**Calculated minimum optical phonon frequency, elastic constant C13 and bulk modulus for crystals of space group P-62m**

This table gathers calculated minimum optical phonon frequency, elastic constant C13 and bulk modulus for 12 crystals of space group P-62m. The calculations were done in UPET 0.3.1 with PET-OMat-S.

```
crystal    min. optical phonon at Γ (cm⁻¹)  C13 (GPa)  bulk modulus (GPa)
Hf6Ga2Mo                             53.68     107.22               111.1
FeMoGe                               55.72     134.89               162.6
YZnSi                               100.47      58.46                81.1
ZrRuC                               147.40     161.20               229.3
Zr3Ag4Ge2                            77.17     103.25               113.7
Sc3Te3N                              61.11      20.29                46.1
PdIrSi                               52.01     163.20               211.1
Hf6Ga2W                              54.52     104.31               113.6
YMgPt                                73.85      69.20                82.6
CoWGe                                75.81     186.44               227.4
ThIrPb                               50.52      92.88               121.9
CoMoGe                               96.07     166.27               203.5
```

The highest minimum optical phonon frequency belongs to ZrRuC (147.40 cm⁻¹). The lowest minimum optical phonon frequency belongs to ThIrPb (50.52 cm⁻¹). In this table the bulk modulus and the minimum optical phonon frequency are not related in any clear way. A similar bulk modulus does not mean a similar minimum optical phonon frequency: ZrRuC has 229.3 GPa and CoWGe has 227.4 GPa, but their minimum optical phonon frequencies are 147.40 cm⁻¹ and 75.81 cm⁻¹.